Band gaps of crystals of space group I-4m2

VASP was used with B3LYP to calculate band gaps. The calculations cover 9 crystals of space group I-4m2. The table below gives the results. Structure relaxation was done in a separate step with PBEsol. The mean atomic mass is fixed by the composition. The calculations play no part in it.

```
crystal     mean atomic mass (u)  band gap (eV)
Hg3Te2Se                   156.0            0.2
Cd2HgTe2Se                 126.6            1.0
In3SbAs2                   102.7            0.5
Ga3SbAs2                    80.1            1.0
Al2InAs3                    65.6            2.2
Si4Ge5Sn                    59.4            1.4
Al3SbAs2                    58.8            2.5
MgZn2O3                     33.8            3.6
Mg4CdO5                     29.0            3.8
```

- The band gap ranges from 0.2 eV for Hg3Te2Se to 3.8 eV for Mg4CdO5.
- Crystals with a larger band gap mostly have a lower mean atomic mass.
- Compare Cd2HgTe2Se with In3SbAs2. The band gap is 1.0 eV for Cd2HgTe2Se and 0.5 eV for In3SbAs2, so it is larger for Cd2HgTe2Se. The mean atomic mass is 126.6 u for Cd2HgTe2Se and 102.7 u for In3SbAs2, which is higher for Cd2HgTe2Se.
- The series Al3SbAs2 2.5 eV, Ga3SbAs2 1.0 eV, In3SbAs2 0.5 eV replaces one element by the next one down its group. Each step lowers the band gap.